The rows hold 8 crystals that contain arsenic. Their density and band gap are calculated values, obtained with PBE in VASP 6.6.1.

| crystal | density (g/cm³) | band gap (eV) |
|---|---|---|
| Ga3InSb2As2 (P3m1) | 5.24 | 0.0 |
| In8SbAsP6 (Cm) | 4.83 | 0.0 |
| Al2Ga3As3N2 (R3m) | 4.67 | 0.0 |
| In5Sb4As (R3m) | 5.37 | 0.0 |
| CuAsSe2 (R3m) | 5.01 | 0.3 |
| Al2In2As3P (Amm2) | 4.38 | 0.7 |
| K3Li3AsP (R3m) | 1.81 | 1.0 |
| Al3Ga2As3P2 (Imm2) | 3.75 | 1.4 |

- The mean band gap is 0.8 eV for the 4 crystals that contain phosphorus, and 0.1 eV for the rest.
- Sort the rows by density, and the band gap mostly falls.
- Exceptions exist. Take CuAsSe2: its density, 5.01 g/cm³, is higher than that of Al2Ga3As3N2, 4.67 g/cm³. Yet its band gap, 0.3 eV, is larger than that of Al2Ga3As3N2, 0.0 eV.

PBE usually overestimates volumes slightly. The densities are then slightly underestimated.